For 10 crystals of space group R3m, we calculated the density, elastic constant C11 and formation energy with PET-OMat-S, using UPET. The results are collected in the table below.

| crystal | density (g/cm³) | C11 (GPa) | formation energy (eV/atom) |
|---|---|---|---|
| Mg5Zn3Se7S | 3.7 | 80.3 | −1.060 |
| Ta5V2SiC6 | 11.5 | 433.4 | −0.545 |
| ZnPb3Se3S | 6.1 | 36.0 | −0.463 |
| CdGeTeS | 5.7 | 63.2 | −0.255 |
| In3Pd3Sn2 | 8.3 | 75.4 | −0.252 |
| V2Ni9W | 9.8 | 348.2 | −0.134 |
| MgGeAsP | 3.4 | 56.7 | −0.121 |
| Au3Pt4 | 19.7 | 256.4 | 0.009 |
| B4As2PN | 4.3 | 75.8 | 0.017 |
| CoNi3N | 7.8 | 178.9 | 0.216 |

As a rule, though not a strict one, the density increases along with the elastic constant C11. The trend does not hold for Mg5Zn3Se7S and ZnPb3Se3S. Although the elastic constant C11 of Mg5Zn3Se7S is higher (80.3 GPa versus 36.0 GPa), its density (3.7 g/cm³) is lower than that of ZnPb3Se3S (6.1 g/cm³). The 3 crystals that contain sulfur have a mean elastic constant C11 of 59.8 GPa, compared with 203.5 GPa for the rest. Of all the entries, Ta5V2SiC6 reaches the highest elastic constant C11 (433.4 GPa), while ZnPb3Se3S has the lowest elastic constant C11 (36.0 GPa).

Not all of these crystals are necessarily accessible in practice, since calculations of this kind cannot show whether they can be made, and some exist only on paper.